Fluorine-doped crystals that contain oxygen: change in volume per atom, density of states near the Fermi level and distance to the site's neighbours

For 14 fluorine-doped crystals that contain oxygen I ran PBEsol calculations in the unnamed code. The table shows the resulting change in volume per atom, density of states near the Fermi level and distance to the site's neighbours.

| crystal | crystal structure | defect | change in volume (%) | DOS within 0.4 eV of the Fermi level (states/eV per atom) | mean distance to neighbours (Å) |
|---|---|---|---|---|---|
| La2BiO2 | I4/mmm | F-doped, cell of 25 atoms | −1.0 | 0.2 | 2.4717 |
| HfWO5 | Pm | F-doped, cell of 28 atoms | −0.8 | 0.1 | 2.0002 |
| La5Sn3O | I4/mcm | F-doped, cell of 36 atoms | −0.3 | 0.9 | 2.4713 |
| SrNi4O8 | R-3m | F-doped, cell of 26 atoms | 0.2 | 0.5 | 2.2167 |
| CsO2 | I4/mmm | F-doped, −2% biaxial strain in the (001) plane, cell of 24 atoms | 0.3 | 1.3 | 1.4843 |
| BaRuO3 | P6_3/mmc | F-doped, cell of 30 atoms | 0.4 | 0.6 | 2.1740 |
| MgCu2O3 | Pmmn | F-doped, cell of 48 atoms | 0.5 | 0.4 | 2.0835 |
| SrCu2O3 | Cmmm | F-doped, cell of 36 atoms | 0.6 | 0.3 | 2.0810 |
| Ba2TiNbO6 | P4/mmm | F-doped, cell of 30 atoms | 0.8 | 0.2 | 2.2031 |
| SrRuO3 | Imma | F-doped, cell of 30 atoms | 0.9 | 0.6 | 2.1216 |
| NbO | Pm-3m | F-doped, cell of 24 atoms | 1.0 | 0.5 | 2.1996 |
| ZrHfCO | R3m | F-doped, cell of 28 atoms | 1.0 | 0.3 | 2.4503 |
| TiIrO4 | Cmmm | F-doped, cell of 24 atoms | 1.0 | 0.3 | 2.0859 |
| Ga2CO | R3m | F-doped, cell of 28 atoms | 2.2 | 0.1 | 2.2600 |

Of all the entries, F-doped La2BiO2 comes out with the largest distance to the site's neighbours (2.4717 Å), while the smallest distance to the site's neighbours belongs to F-doped CsO2 (1.4843 Å). As far as I can tell, the distance to the site's neighbours doesn't follow the density of states near the Fermi level here, in either direction.